Table below has 9 point defects in crystals that contain platinum. Columns: outward shift of the neighbours, defect formation energy and maximum shift of a host atom. All values calculated with SevenNet-l3i5 in SevenNet.

```
crystal      crystal structure                                                                     defect  mean outward shift of neighbours (Å)  defect formation energy (eV)  max. shift of a host atom (Å)
PdPt                    P4/mmm                                               Pd vacancy, cell of 31 atoms                                -0.030                          0.80                           0.08
PtSn                 NiAs type                                        Sn-on-Pt antisite, cell of 32 atoms                                 0.122                          0.62                           0.18
Ni2Pt2SiGe3                 Pm          Ge-on-Ni antisite (next to 4 Ge, 4 Pt and 2 Si), cell of 32 atoms                                 0.102                          1.62                           0.24
Zn2Cd4PdPt                Pmm2          Pd-on-Zn antisite (next to 8 Cd, 2 Pt and 2 Zn), cell of 32 atoms                                -0.009                         -0.59                           0.17
CdPt2Sn                  P-6m2                                        Sn-on-Cd antisite, cell of 32 atoms                                -0.081                         -0.81                           0.09
PtS                   P4_2/mmc  S-on-Pt antisite, −1% biaxial strain in the (001) plane, cell of 32 atoms                                 0.007                          1.92                           0.08
TiPt7Si8                    Pm                          Ti-on-Pt antisite (site 3 of 7), cell of 32 atoms                                 0.017                          0.19                           0.12
Au2PdPt                   P2/m                 Au vacancy (next to 6 Au, 2 Pd and 4 Pt), cell of 31 atoms                                -0.052                          0.64                           0.12
LiZn3CdPt3               P-4m2           Zn vacancy (next to 2 Cd, 2 Li, 6 Pt and 2 Zn), cell of 31 atoms                                -0.059                          1.60                           0.30
```

Outward shift of the neighbours runs from -0.081 Å for the Sn-on-Cd antisite in CdPt2Sn up to 0.122 Å for the Sn-on-Pt antisite in PtSn. In this table, outward shift of the neighbours does not track defect formation energy in any visible way. Similar defect formation energy, different outward shift of the neighbours: the Ge-on-Ni antisite in Ni2Pt2SiGe3 (1.62 eV, 0.102 Å) and the Zn vacancy in LiZn3CdPt3 (1.60 eV, -0.059 Å). Mean outward shift of the neighbours for the 3 crystals that contain cadmium: -0.050 Å. For the rest: 0.028 Å. The defects are neutral. Their energies are for atoms exchanged with the pure elements.